## Table of ionisation energy and minimum direct gap for films that contain silicon

Calculations with HSEsol, performed in VASP, provide the ionisation energy and minimum direct gap of 14 films that contain silicon, which are shown in the table. The crystal structures were relaxed beforehand with a different method, PBE.

| crystal | crystal structure | film | ionisation energy (eV) | minimum direct gap (eV) |
|---|---|---|---|---|
| TiPtSi(110) | half-Heusler | 8.3 Å | 4.5 | 0.5 |
| Si2Ge3Sn(100) | I-4m2 | 8.2 Å, H-capped | 4.8 | 1.5 |
| SiGeSn(010) | Cm | 8.4 Å, H-capped | 5.1 | 1.9 |
| SiGe(010) | Cm | 6.0 Å, H-capped | 5.2 | 2.1 |
| Si5Ge(11-20) | P3m1 | 5.9 Å, H-capped | 5.3 | 2.1 |
| Si2Ge(11-20) | P3m1 | 5.9 Å, H-capped | 5.3 | 2.1 |
| Si5Te2O8(001) | – | 9 Å, Te at the surface | 6.3 | 2.5 |
| Si3N4(0001) | P6_3/m | 5.9 Å | 7.0 | 3.5 |
| Si5Se2O8(001) | – | 9 Å, Se at the surface | 7.2 | 3.5 |
| Li4SiGeS6(010) | Cm | 11.8 Å | 6.7 | 3.6 |
| SiC(10-10) | wurtzite | 8.0 Å, H-capped | 5.6 | 4.1 |
| SiGeO4(001) | P2_1/c | 9.4 Å | 8.5 | 4.5 |
| TiSiO4(010) | Pmn2_1 | 9.0 Å | 8.8 | 4.8 |
| SiO2(0001) | P3_221 | 5.5 Å | 9.6 | 5.1 |

- The ionisation energy ranges from 4.5 eV for TiPtSi(110) to 9.6 eV for SiO2(0001).
- A larger minimum direct gap usually goes together with a higher ionisation energy in this table.
- Not every pair follows this rule. With 4.1 eV against 3.5 eV, SiC(10-10) has a larger minimum direct gap than Si3N4(0001), but its ionisation energy is lower: 5.6 eV compared with 7.0 eV.
- The mean ionisation energy is 8.1 eV among the 5 crystals that contain oxygen and 5.5 eV among those that do not.